## Films that contain sulfur: band gap, ionisation energy and electron affinity

The table below lists the band gap, ionisation energy and electron affinity of 13 films that contain sulfur, calculated with PBE+D3 in SIESTA. The geometries used here come from an earlier relaxation with PBEsol.

```
crystal            crystal structure   film  band gap (eV)  ionisation energy (eV)  electron affinity (eV)
Mg5SeS4(11-20)                   R3m  8.1 Å           3.21                   6.202                   2.989
MgZn3SeS3(010)                    Cm  9.7 Å           2.90                   6.134                   3.236
Zn5Se2S3(11-20)                  R3m  5.8 Å           2.81                   6.059                   3.248
MgZn3HgS5(11-20)                 R3m  3.9 Å           2.84                   6.001                   3.160
Mg2Cd2HgS5(11-20)                R3m  8.2 Å           2.07                   5.848                   3.774
ZnCd3Se2S2(11-20)                R3m  6.2 Å           2.00                   5.812                   3.812
MgCdTeS(11-20)                  P3m1  8.6 Å           2.13                   5.726                   3.593
MgCd4Se4S(100)                  Imm2  4.3 Å           2.30                   5.693                   3.389
MgHg4S5(100)                   I-4m2  4.1 Å           1.78                   5.441                   3.663
Cd5Te4S(11-20)                   R3m  6.8 Å           1.73                   5.234                   3.505
Hg5Te4S(100)                    Imm2  9.1 Å           1.03                   5.057                   4.031
LiCuS(101)                  P4_2/mmc  9.5 Å           1.12                   3.422                   2.306
Rb2S(010)                       Pnma  7.6 Å           1.62                   2.175                   0.555
```

Of all entries, Mg5SeS4(11-20) has the largest band gap (3.21 eV), while Hg5Te4S(100) has the smallest (1.03 eV). The band gap and the ionisation energy broadly follow each other in this table: where one is larger, the other is mostly higher. Compare MgCd4Se4S(100) and Mg2Cd2HgS5(11-20): MgCd4Se4S(100) has a larger band gap, 2.30 eV against 2.07 eV, and still its ionisation energy of 5.693 eV is lower than the 5.848 eV of Mg2Cd2HgS5(11-20). For the 5 entries that contain selenium, the band gap averages 2.64 eV. The remaining entries average 1.79 eV.